The table summarizes the substitution energy and maximum gap near the Fermi level computed for 9 point defects in crystals that contain rubidium, using the r2SCAN method as implemented in GPAW 26.7.0.

| crystal | crystal structure | defect | substitution energy (eV) | max. gap near the Fermi level (eV) |
|---|---|---|---|---|
| Rb2PtCl6 | Fm-3m | Cs-doped, cell of 36 atoms | -0.1 | 2.16 |
| RbCdF3 | cubic perovskite | In-doped, cell of 35 atoms | 0.7 | 3.63 |
| Rb2SnBr6 | Fm-3m | K-doped, cell of 36 atoms | 0.2 | 2.35 |
| RbGaSbH | P3m1 | Bi-doped, cell of 36 atoms | 0.3 | 0.94 |
| Rb2PtCl4 | P4/mmm | Pd-doped, cell of 28 atoms | -0.2 | 1.77 |
| RbZn4As3 | P4/mmm | Cs-doped, cell of 32 atoms | -0.1 | 0.24 |
| RbBr | rock salt | I-doped, cell of 32 atoms | 0.5 | 4.71 |
| Rb2Te | antifluorite | S-doped, cell of 24 atoms | 0.1 | 2.23 |
| RbMgBO3 | P6_3/mmc | Ge-doped, cell of 36 atoms | 4.1 | 2.59 |

With 4.71 eV, the maximum gap near the Fermi level of I-doped RbBr is the largest in the set. The smallest maximum gap near the Fermi level, 0.24 eV, is calculated for Cs-doped RbZn4As3. As a general tendency, crystals whose maximum gap near the Fermi level is larger also have a higher substitution energy. An exception is provided by Cs-doped Rb2PtCl6 and Bi-doped RbGaSbH: Cs-doped Rb2PtCl6 has the larger maximum gap near the Fermi level (2.16 eV against 0.94 eV), yet its substitution energy is lower (-0.1 eV against 0.3 eV). Only neutral defects are included, and the pure elements are taken as the reservoir for exchanged atoms.